Here you will find 13 films that contain oxygen together with their minimum direct gap, electron affinity and ionisation energy. Every value comes from a PBE calculation run in GPAW. We started from structures that had been relaxed with LDA.

```
crystal           crystal structure                    film  minimum direct gap (eV)  electron affinity (eV)  ionisation energy (eV)
KLiNb2O6(0001)                    –   9 Å, K at the surface                    2.936                   0.503                    3.31
Bi2TeO2(100)                 I4/mmm                   3.9 Å                    1.406                   3.607                    4.49
NaLiNb2O6(0001)                   –  9 Å, Na at the surface                    4.085                   0.735                    4.81
TiO2(001)                  P4_2/mnm                   4.4 Å                    1.440                   3.882                    5.26
MgO(110)                zinc blende                   8.0 Å                    3.164                   2.504                    5.42
Mg2ZnCdO4(11-20)               P3m1                   8.2 Å                    1.647                   3.925                    5.57
CdO(110)                zinc blende                  10.6 Å                    0.415                   5.244                    5.66
GaInO3(10-10)              P6_3/mmc                  11.4 Å                    1.352                   4.654                    5.89
ZrHfO4(001)                  P2_1/c                  10.7 Å                    3.631                   2.865                    6.50
LiNbO3(0001)                      –  9 Å, Li at the surface                    4.077                   2.572                    6.65
SiO2(110)                    C222_1                  12.9 Å                    2.348                   4.426                    6.77
HfSnO4(100)                    Cmmm                  13.4 Å                    1.630                   5.978                    7.50
ZnSnO3(001)                    C2/m                  17.4 Å                    1.466                   6.220                    7.65
```

The electron affinity mostly runs against the minimum direct gap: when the minimum direct gap is larger, the electron affinity is usually smaller. The trend does not hold for LiNbO3(0001) and KLiNb2O6(0001). LiNbO3(0001) has a larger minimum direct gap than KLiNb2O6(0001) (4.077 eV and 2.936 eV). Its electron affinity of 2.572 eV is still larger than the 0.503 eV of KLiNb2O6(0001). The mean minimum direct gap is 3.699 eV for the 3 crystals that contain niobium and 1.850 eV for all the others.